For 10 crystals of space group R-3m, the formation energy, density of states near the Fermi level and volume per atom were calculated in VASP with TPSS. The results are tabulated here.

```
crystal  formation energy (eV/atom)  DOS within 0.2 eV of the Fermi level (states/eV per atom)  volume per atom (Å³)
AlPt                          -0.78                                                        0.3                  14.9
RbIrS2                        -0.33                                                        0.3                  25.4
AgPt                          -0.06                                                        0.4                  16.0
AuPt                           0.02                                                        0.6                  16.3
Ni2SeS                        -0.15                                                        0.6                  14.1
AuPd                          -0.06                                                        0.7                  16.1
NiAu                           0.20                                                        1.2                  14.3
CeZr                           0.14                                                        2.3                  24.8
CeHf                           0.20                                                        2.4                  24.2
CeTi                           0.28                                                        2.6                  21.4
```

Where the density of states near the Fermi level is higher, the formation energy is usually higher too. Compare Ni2SeS and AgPt: density of states near the Fermi level 0.6 states/eV per atom against 0.4 states/eV per atom, formation energy -0.15 eV/atom against -0.06 eV/atom. Despite the higher density of states near the Fermi level, Ni2SeS has the lower formation energy.